The band gap, effective electron mass and effective hole mass reported here for 7 crystals that contain gold are calculated values. I obtained them with PBE+D3(BJ), as implemented in GPAW, and list them in the table.

\begin{tabular}{lrrrr}
\hline
crystal & structure & band gap (eV) & electron mass (mₑ) & hole mass (mₑ) \\
\hline
CsAu & CsCl type & 0.9 & 0.24 & 0.17 \\
BaAuTeF & P4/nmm & 0.7 & 0.35 & 0.40 \\
AlAuSe2 & Pmn2\_1 & 0.4 & 0.42 & 0.26 \\
AuI & P4\_2/ncm & 1.3 & 0.52 & 0.52 \\
Au4Br3Cl & Imm2 & 1.8 & 0.61 & 0.79 \\
Au2BrCl & I-4m2 & 1.8 & 0.67 & 0.77 \\
Au4BrCl3 & Imm2 & 1.8 & 0.73 & 0.76 \\
\hline
\end{tabular}

I find the largest effective hole mass for Au4Br3Cl (0.79 mₑ) and the smallest effective hole mass for CsAu (0.17 mₑ). Crystals with a larger band gap tend to have a larger effective hole mass as well, although the trend is not strict. The trend breaks down for CsAu relative to BaAuTeF. Its band gap is larger, at 0.9 eV against 0.7 eV, but its effective hole mass is smaller, at 0.17 mₑ against 0.40 mₑ. Of the crystals in the table, 3 contain chlorine. Their effective hole mass averages 0.77 mₑ, against 0.34 mₑ for all others.